**Calculated lattice parameter c, transverse speed of sound and volume per atom for crystals of space group Pmm2 that contain sulfur**

This entry covers 12 crystals of space group Pmm2 that contain sulfur. Their lattice parameter c, transverse speed of sound and volume per atom come from PET-MAD-S 1.6 calculations run in UPET.

| crystal | c (Å) | transverse speed of sound (km/s) | volume per atom (Å³) |
|---|---|---|---|
| ZrWS2 | 5.81 | 2.81 | 15.92 |
| CdGeCS | 5.63 | 2.70 | 17.91 |
| BeCdSeS | 5.73 | 2.57 | 20.77 |
| GaCuSeS | 5.54 | 2.52 | 20.17 |
| MgCdSeS | 5.88 | 2.11 | 25.65 |
| SrZr2PbS6 | 5.21 | 2.10 | 25.81 |
| InCuSeS | 5.63 | 2.07 | 22.84 |
| Zn2Cd2TeSe2S | 5.99 | 1.99 | 26.15 |
| Mg2ZnHgTe3S | 6.16 | 1.81 | 29.82 |
| ZnCdHg2SeS3 | 5.85 | 1.67 | 24.90 |
| MgCdHg2S4 | 5.80 | 1.63 | 25.05 |
| Cd2Hg2SeS3 | 5.94 | 1.46 | 26.62 |

In general, where the volume per atom is larger, the transverse speed of sound is lower, with some exceptions. SrZr2PbS6 and ZnCdHg2SeS3 go against this: SrZr2PbS6 has a volume per atom of 25.81 Å³ and ZnCdHg2SeS3 one of 24.90 Å³, but the transverse speed of sound is 2.10 km/s for SrZr2PbS6 and 1.67 km/s for ZnCdHg2SeS3, so that of SrZr2PbS6 is higher. The highest transverse speed of sound belongs to ZrWS2, and the lowest to Cd2Hg2SeS3. The 4 crystals that contain mercury have a mean transverse speed of sound of 1.64 km/s, the others one of 2.36 km/s.